Effective hole mass, effective electron mass and volume per atom of crystals that contain arsenic

Each row of the table belongs to one of 10 crystals that contain arsenic and gives effective hole mass, effective electron mass and volume per atom, calculated with PBE in VASP. Usually the volumes from PBE are a little larger than measured ones, and the densities a little lower.

```
crystal	structure	hole mass (mₑ)	electron mass (mₑ)	volume per atom (Å³)
GaAlAs2	R3m	0.1	0.05	23.67
Al2GaSbAs2	I-4m2	0.1	0.06	25.77
Be2SiGeAs4	I-4	0.2	0.30	19.83
Al12SbAsP10	Amm2	0.4	0.31	21.73
Al4AsP3	P-4m2	0.3	0.32	21.50
Al5SbAs2P2	R3m	0.3	0.34	23.65
Ba3Zn3AsPTeO14	P3	3.7	0.46	15.37
BaSrMg4As4	P-3m1	0.2	0.48	26.49
Ba3AsPO8	R3m	2.8	0.51	15.77
Hf2AsBrO2	P2_1	0.6	0.88	16.75
```

In most cases, the volume per atom is smaller where the effective hole mass is larger. Compare Al12SbAsP10 with Be2SiGeAs4: Al12SbAsP10 has the larger effective hole mass, 0.4 mₑ against 0.2 mₑ, and still its volume per atom (21.73 Å³) is larger than that of Be2SiGeAs4 (19.83 Å³). At the top of the range, BaSrMg4As4 reaches a volume per atom of 26.49 Å³. At the bottom stands Ba3Zn3AsPTeO14 with 15.37 Å³.